# Crystals of space group I-42d and their minimum direct gaps

Calculations with GPAW at the HSE06@PBE level furnish the minimum direct gaps of the 9 crystals of space group I-42d collected in the following table. The geometries used here are those obtained from an earlier relaxation with PBEsol. The mean atomic mass requires no calculation, being determined by the composition.

```
crystal  minimum direct gap (eV)  mean atomic mass (u)
MgSiSb2                     1.44                 73.98
ZnCN2                       5.30                 26.35
ZrSe2                       2.79                 83.06
MgHfN2                      3.83                 57.70
LiBO2                       9.27                 12.44
Zn2GeO4                     3.87                 38.20
Zn2SiO4                     4.75                 31.83
GeO2                        5.92                 34.88
LiPN2                       5.95                 16.48
```

On the whole, crystals with a higher mean atomic mass have a smaller minimum direct gap, though the tendency is not without exceptions. The tendency does not hold for ZrSe2 and MgSiSb2. Although the mean atomic mass of ZrSe2 is higher (83.06 u as against 73.98 u), its minimum direct gap of 2.79 eV is larger than the 1.44 eV of MgSiSb2. A mean minimum direct gap of 5.95 eV is found for the 4 crystals that contain oxygen, and one of 3.86 eV for the remaining crystals.